# Calculated Debye temperature, longitudinal speed of sound, Young's modulus and Poisson's ratio of crystals that contain carbon

The table lists Debye temperature, longitudinal speed of sound, Young's modulus and Poisson's ratio for 16 crystals that contain carbon. All values were obtained from MACE-MPA-0 calculations in MACE.

```
crystal	structure	elastic Debye temperature (K)	longitudinal speed of sound (km/s)	Young's modulus (GPa)	Poisson's ratio
GePb3C2	C222_1	195.37	3.2	63.56	0.318
Si4Ge3Sn3PbC5	Pm	311.04	4.8	88.27	0.334
Mn6ZnHgCN	P4mm	430.51	5.3	191.78	0.261
Ta4Nb2C2N	P1	393.90	5.7	269.87	0.334
Li4C2SO5	C2	478.28	5.7	53.17	0.262
TaW2CN2	Amm2	491.63	6.2	429.38	0.318
Ta2V2CN3	Fmm2	511.01	6.5	309.41	0.324
HfTa2WC4	R3m	551.36	6.6	503.11	0.268
ZrHf2CN2	I4mm	558.70	6.7	420.24	0.246
Cr6Cu2CN	Fm-3m	553.91	6.8	250.30	0.293
Ta2Nb3C2N3	Amm2	523.89	7.0	342.85	0.328
HfTiMo2CN3	P3m1	518.69	7.0	287.63	0.342
TiNbWC3	P3m1	640.04	7.6	432.29	0.278
TiCrCN	Pmmm	711.46	7.8	293.31	0.260
SnC7	P-43m	792.19	8.3	308.19	0.261
Ti3VCN3	Amm2	883.95	9.6	433.25	0.232
```

Where the Debye temperature is higher, the Young's modulus is usually higher too. For Cr6Cu2CN and TaW2CN2, the trend is reversed: 553.91 K against 491.63 K in Debye temperature, but 250.30 GPa against 429.38 GPa in Young's modulus, so the Young's modulus of Cr6Cu2CN is lower. Despite similar Debye temperatures, 551.36 K for HfTa2WC4 and 553.91 K for Cr6Cu2CN, their Young's moduli differ clearly: 503.11 GPa against 250.30 GPa. A mean Young's modulus of 454.93 GPa is found for the 3 crystals that contain tungsten. The remaining crystals average 254.76 GPa.